# Data set on crystals that contain titanium: density and shear modulus

The table below lists the density and shear modulus of 9 crystals that contain titanium, as calculated with PET-OMAD-S in UPET.

\begin{tabular}{lrrr}
\hline
crystal & structure & density (g/cm³) & shear modulus (GPa) \\
\hline
HfTiGe2 & Pmma & 9.09 & 46.63 \\
TiMo3CN & Imm2 & 8.38 & 113.93 \\
TiAl2 & fluorite & 2.91 & 13.87 \\
TiSi & rock salt & 3.97 & 29.54 \\
Ti10SiGe5 & Amm2 & 5.80 & 71.34 \\
TiZnCu2S4 & I-42m & 4.17 & 17.32 \\
ScTi & Pmma & 3.89 & 25.91 \\
TiAlCu2 & P4mm & 6.25 & 35.85 \\
Ti2CdSi & Imma & 6.16 & 53.31 \\
\hline
\end{tabular}

The shear moduli range from 13.87 GPa for TiAl2 to 113.93 GPa for TiMo3CN. The densities roughly follow the shear moduli, with the higher densities found mostly among the crystals of higher shear modulus. This does not hold for Ti10SiGe5 compared with HfTiGe2. With a higher shear modulus, 71.34 GPa versus 46.63 GPa, Ti10SiGe5 nonetheless has a lower density, 5.80 g/cm³ versus 9.09 g/cm³.